# Calculated gap between filled and empty levels and maximum atomic spin moment of point defects in crystals that contain boron

For this report I calculated the gap between filled and empty levels and maximum atomic spin moment of 11 point defects in crystals that contain boron with mBJ, using VASP 6.6.1, and the results are collected in the table. Before these calculations, I had relaxed the crystal structures with r2SCAN.

```json
[
  {"crystal": "AlBAs2", "crystal structure": "I2_12_12_1", "defect": "As vacancy (site 3 of 3), cell of 31 atoms", "gap between filled and empty levels (eV)": 0.00, "max. spin moment of an atom (μB)": 0.17},
  {"crystal": "In2B3N5", "crystal structure": "Imm2", "defect": "10% C", "gap between filled and empty levels (eV)": 0.00, "max. spin moment of an atom (μB)": 0.20},
  {"crystal": "Al3B5N8", "crystal structure": "Cm", "defect": "Ge-doped, cell of 32 atoms", "gap between filled and empty levels (eV)": 0.94, "max. spin moment of an atom (μB)": 0.21},
  {"crystal": "B6P5N", "crystal structure": "Cm", "defect": "Hg-doped, cell of 48 atoms", "gap between filled and empty levels (eV)": 0.13, "max. spin moment of an atom (μB)": 0.22},
  {"crystal": "Al2B3N5", "crystal structure": "R3m", "defect": "Pb-doped, cell of 40 atoms", "gap between filled and empty levels (eV)": 0.84, "max. spin moment of an atom (μB)": 0.31},
  {"crystal": "Al3B4N7", "crystal structure": "R3m", "defect": "4.76% C", "gap between filled and empty levels (eV)": 0.98, "max. spin moment of an atom (μB)": 0.39},
  {"crystal": "InBO3", "crystal structure": "R-3c", "defect": "In vacancy, cell of 39 atoms", "gap between filled and empty levels (eV)": 0.00, "max. spin moment of an atom (μB)": 0.40},
  {"crystal": "B2PN", "crystal structure": "R3m", "defect": "P vacancy, cell of 51 atoms", "gap between filled and empty levels (eV)": 1.77, "max. spin moment of an atom (μB)": 0.41},
  {"crystal": "BPO4", "crystal structure": "I-4", "defect": "P interstitial, cell of 31 atoms", "gap between filled and empty levels (eV)": 4.65, "max. spin moment of an atom (μB)": 0.41},
  {"crystal": "AlBO3", "crystal structure": "R-3c", "defect": "4.17% P", "gap between filled and empty levels (eV)": 3.16, "max. spin moment of an atom (μB)": 0.47},
  {"crystal": "B3BiO6", "crystal structure": "C2", "defect": "B vacancy (4-fold site), cell of 29 atoms", "gap between filled and empty levels (eV)": 1.31, "max. spin moment of an atom (μB)": 0.78}
]
```

The maximum atomic spin moment ranges from 0.17 μB for the As vacancy in AlBAs2 to 0.78 μB for the B vacancy in B3BiO6. As far as I can see, the maximum atomic spin moment tends to be larger where the gap between filled and empty levels is larger, with some exceptions. For Ge-doped Al3B5N8 and the In vacancy in InBO3, the relation is reversed. The gap between filled and empty levels of Ge-doped Al3B5N8 is larger (0.94 eV against 0.00 eV), but its maximum atomic spin moment is smaller (0.21 μB against 0.40 μB). The 4 crystals that contain oxygen have a mean maximum atomic spin moment of 0.52 μB, while the others have a mean of 0.27 μB.